### Computed Debye temperature and formation energy of crystals that contain oxygen

The table lists Debye temperature and formation energy for 13 crystals that contain oxygen. All values were calculated with r2SCAN in VASP 6.6.1.

| crystal | structure | elastic Debye temperature (K) | formation energy (eV/atom) |
|---|---|---|---|
| SrHfO3 | cubic perovskite | 525.3 | −3.72 |
| GeO2 | P3_121 | 342.8 | −1.75 |
| Mg4HfSiO8 | F-43m | 605.4 | −3.18 |
| BaPbO3 | cubic perovskite | 386.5 | −1.93 |
| YScO3 | P6_3/mmc | 573.6 | −3.88 |
| Ca3GeO | Pm-3m | 485.8 | −1.75 |
| Bi2TeO2 | I4/mmm | 235.0 | −0.98 |
| TiO2 | Fd-3m | 669.6 | −3.22 |
| W2S5O | I4/mmm | 362.5 | −0.37 |
| SnSO | Imma | 361.0 | −1.04 |
| Mg3ZnO4 | Pm-3m | 812.0 | −2.67 |
| SrNbO3 | cubic perovskite | 556.4 | −3.14 |
| CdO | zinc blende | 206.8 | −1.17 |

Of the crystals in the table, Mg3ZnO4 has the highest Debye temperature, at 812.0 K. The lowest Debye temperature belongs to CdO, at 206.8 K. Crystals with a higher formation energy mostly have a lower Debye temperature. The rule has exceptions. Compare Mg3ZnO4 with SrHfO3. The formation energy of Mg3ZnO4 is higher: −2.67 eV/atom against −3.72 eV/atom. The Debye temperature of Mg3ZnO4 is higher: 812.0 K against 525.3 K.